A table of density, mean nearest-neighbour distance and formation energy for crystals of four elements

This table summarizes density, mean nearest-neighbour distance and formation energy of 9 crystals of four elements, as computed at the rev-vdW-DF2 level with VASP. The mean atomic mass is not a calculated result but follows from the formula.

| crystal | density (g/cm³) | mean atomic mass (u) | mean nearest-neighbour distance (Å) | formation energy (eV/atom) |
|---|---|---|---|---|
| ScGaGe2S5 (P3m1) | 3.894 | 47 | 2.55 | -0.885 |
| NbWSe3S (P3m1) | 7.337 | 91 | 2.53 | -0.796 |
| Co2NiBrCl5 (Cm) | 3.909 | 48 | 2.41 | -0.674 |
| VMo3Te4Se4 (Cm) | 7.116 | 97 | 2.59 | -0.457 |
| WSnSeS3 (P3m1) | 6.238 | 80 | 2.52 | -0.422 |
| VCuTeSe (Pmm2) | 6.003 | 80 | 2.47 | -0.217 |
| Al2B4Sb3N3 (P3m1) | 5.068 | 42 | 2.02 | 0.407 |
| SnPbCS (R3m) | 6.321 | 92 | 2.41 | 0.467 |
| In3B3PN5 (P-6m2) | 4.586 | 40 | 1.91 | 0.845 |

In general, mean nearest-neighbour distance falls as formation energy rises in this set. This does not hold for VMo3Te4Se4 and NbWSe3S: VMo3Te4Se4 has the higher formation energy (-0.457 eV/atom against -0.796 eV/atom), but its mean nearest-neighbour distance is larger (2.59 Å against 2.53 Å). Likewise, WSnSeS3 shows a higher formation energy than Co2NiBrCl5 (-0.422 eV/atom versus -0.674 eV/atom), while its mean nearest-neighbour distance (2.52 Å) is larger than that of Co2NiBrCl5 (2.41 Å). Across the set, mean nearest-neighbour distance spans 1.91 Å (In3B3PN5) to 2.59 Å (VMo3Te4Se4).